The following table holds the formation energy and mean nearest-neighbour distance of 15 crystals that contain lanthanum. The values come from calculations in GPAW 26.7.0 with PBEsol. The column of mean atomic mass is derived from the formula alone.

| crystal | structure | formation energy (eV/atom) | mean nearest-neighbour distance (Å) | mean atomic mass (u) |
|---|---|---|---|---|
| LaY3Al4O12 | Im-3m | -3.30 | 2.00 | 35.28 |
| KLaRu2O6 | Imm2 | -1.75 | 2.06 | 47.61 |
| LaMnO3 | cubic perovskite | -2.62 | 2.08 | 48.37 |
| NaLaHf2O6 | I-42m | -3.26 | 2.16 | 61.49 |
| LaFePO | P4/nmm | -2.01 | 2.27 | 60.43 |
| La2Be3P4 | P-6m2 | -0.64 | 2.29 | 47.64 |
| LaAgSO | P3m1 | -1.75 | 2.40 | 73.71 |
| LaAgSO | P4/nmm | -2.05 | 2.50 | 73.71 |
| La2SO2 | P-3m1 | -3.21 | 2.52 | 68.38 |
| LaIr3 | R-3m | -0.47 | 2.73 | 178.89 |
| La2AsN | Imma | -1.19 | 2.78 | 91.69 |
| LaCdCuAu | F-43m | -0.37 | 3.01 | 127.96 |
| LaAg2 | cubic Laves | -0.18 | 3.02 | 118.22 |
| LaCeCd3Pb3 | P-4m2 | -0.37 | 3.30 | 154.73 |
| LaBi | CsCl type | -0.86 | 3.45 | 173.94 |

In most cases, a higher mean atomic mass goes with a larger mean nearest-neighbour distance. LaIr3 and LaAg2 depart from this tendency. The mean atomic mass of LaIr3 is higher (178.89 u against 118.22 u), but its mean nearest-neighbour distance is smaller (2.73 Å against 3.02 Å).